**Crystals of space group I-4m2 that contain sulfur: elastic constant C33, volume per atom and longitudinal speed of sound**

Calculated values of elastic constant C33, volume per atom and longitudinal speed of sound for 10 crystals of space group I-4m2 that contain sulfur follow. Method: PET-OMat-S. Program: UPET.

```
crystal,C33 (GPa),volume per atom (Å³),longitudinal speed of sound (km/s)
KLiMnS2,41.8,22.03,4.097
Hg5TeS4,54.9,28.83,2.918
Mn3SeS2,66.5,23.67,4.599
Zn2Cd3TeS4,70.3,25.37,4.085
Zn2HgSe2S,75.2,24.59,3.823
Zn2CdSeS2,81.5,23.23,4.489
Zn2HgS3,85.3,22.26,4.244
Zn5Se2S3,88.7,21.52,4.820
Al2CuAsS2,101.4,20.22,5.913
Ti4CS,150.8,15.37,6.589
```

A higher longitudinal speed of sound mostly goes with a higher elastic constant C33 in this table. KLiMnS2 runs against this: its longitudinal speed of sound is higher than that of Zn2HgSe2S (4.097 km/s against 3.823 km/s), yet its elastic constant C33 is lower (41.8 GPa against 75.2 GPa). Mn3SeS2 and Zn2HgS3 also go against the tendency. The longitudinal speed of sound of Mn3SeS2 is higher (4.599 km/s vs. 4.244 km/s), but its elastic constant C33 (66.5 GPa) is lower than that of Zn2HgS3 (85.3 GPa). KLiMnS2 sits at the bottom in elastic constant C33 with 41.8 GPa. Ti4CS sits at the top with 150.8 GPa.